This table collects calculated volume per atom and maximum atomic spin moment for 8 crystals of space group P3_2. The calculations were carried out in VASP with PBE+U. It should be said that the mean atomic mass is taken from the formula and is not an output of the calculations.

| crystal | volume per atom (Å³) | mean atomic mass (u) | max. spin moment of an atom (μB) |
|---|---|---|---|
| CrB2O4F | 9.14 | 19.58 | 3.00 |
| V2OF5 | 13.78 | 26.61 | 1.85 |
| NiB2O4F | 10.12 | 20.41 | 1.73 |
| VAl2O4F | 12.03 | 23.49 | 1.92 |
| MnB2O4F | 10.74 | 19.94 | 3.92 |
| VNiOF5 | 13.14 | 27.58 | 1.84 |
| MnAl2O4F | 13.66 | 23.99 | 3.94 |
| VB2O4F | 8.69 | 19.44 | 1.95 |

Broadly speaking, the volume per atom and the mean atomic mass rise together, though there are some exceptions. One exception concerns V2OF5 and VNiOF5. The volume per atom is larger for V2OF5 (13.78 Å³) than for VNiOF5 (13.14 Å³), while the mean atomic mass of V2OF5, at 26.61 u, is lower than that of VNiOF5, at 27.58 u. V2OF5 comes out with the largest volume per atom in the table, 13.78 Å³, whilst VB2O4F has the smallest volume per atom, 8.69 Å³.